Computed defect formation energy and maximum atomic spin moment of point defects in crystals that contain yttrium

For 6 point defects in crystals that contain yttrium we compute the defect formation energy and maximum atomic spin moment with r2SCAN+rVV10 in the unnamed code. The table gives the values.

```
crystal	crystal structure	defect	defect formation energy (eV)	max. spin moment of an atom (μB)
LaY3O6	P3m1	Y vacancy (site 2 of 3), cell of 29 atoms	14.325	0.52
YTaO4	P2/c	Y vacancy, cell of 23 atoms	15.883	0.54
Y2ScAlO6	R3	Y vacancy (site 2 of 2), cell of 39 atoms	13.628	0.58
Y2Mn2O7	Fd-3m	Mn vacancy, cell of 43 atoms	12.466	2.54
La3YO6	P3m1	La vacancy (site 1 of 3), cell of 39 atoms	13.512	0.65
YNbO4	C2/c	Y vacancy, cell of 23 atoms	16.050	0.55
```

Crystals with a higher defect formation energy mostly have a smaller maximum atomic spin moment. A case that does not fit is the comparison of the Y vacancy in YNbO4 (defect formation energy 16.050 eV, maximum atomic spin moment 0.55 μB) with the Y vacancy in LaY3O6 (defect formation energy 14.325 eV, maximum atomic spin moment 0.52 μB), where the higher defect formation energy is accompanied by a larger maximum atomic spin moment. The defect energies refer to neutral defects, with atoms exchanged with the pure elements.